Calculations with PBEsol in the unnamed code gave the band gap, transverse speed of sound and elastic constant C12 listed here. The table holds 10 crystals that contain zinc. The band gaps here come from PBEsol. Such gaps are usually smaller than measured ones.

```
crystal       structure  band gap (eV)  transverse speed of sound (km/s)  C12 (GPa)
Na2Zn            I4/mcm            0.0                             2.039         13
ZnTe          rock salt            0.0                             1.813         42
Zn2Cd2TeSe2S       P3m1            0.0                             1.868         43
Zn5Cd2Se7           R3m            0.7                             2.055         45
Zn3HgSeS3           R3m            1.0                             2.190         54
Mg2ZnHgS4         I-42m            1.7                             2.228         57
ZnCdO2             P3m1            0.0                             1.940         93
MgTiZnSnO6           R3            2.8                             3.359        137
Mn2ZnO6           P-31m            0.0                             3.698        143
ZnNiRu2          P4/mmm            0.0                             2.284        208
```

Mn2ZnO6 has the highest transverse speed of sound, at 3.698 km/s. ZnTe has the lowest, at 1.813 km/s. Compare transverse speed of sound and elastic constant C12. In most cases, the crystal with the higher transverse speed of sound also has the higher elastic constant C12.

Compare Na2Zn with Zn2Cd2TeSe2S. Na2Zn has the higher transverse speed of sound: 2.039 km/s against 1.868 km/s. Its elastic constant C12 is lower, though: 13 GPa against 43 GPa. Consider the 3 crystals that contain oxygen. On average their transverse speed of sound is 2.999 km/s. The remaining crystals average 2.068 km/s.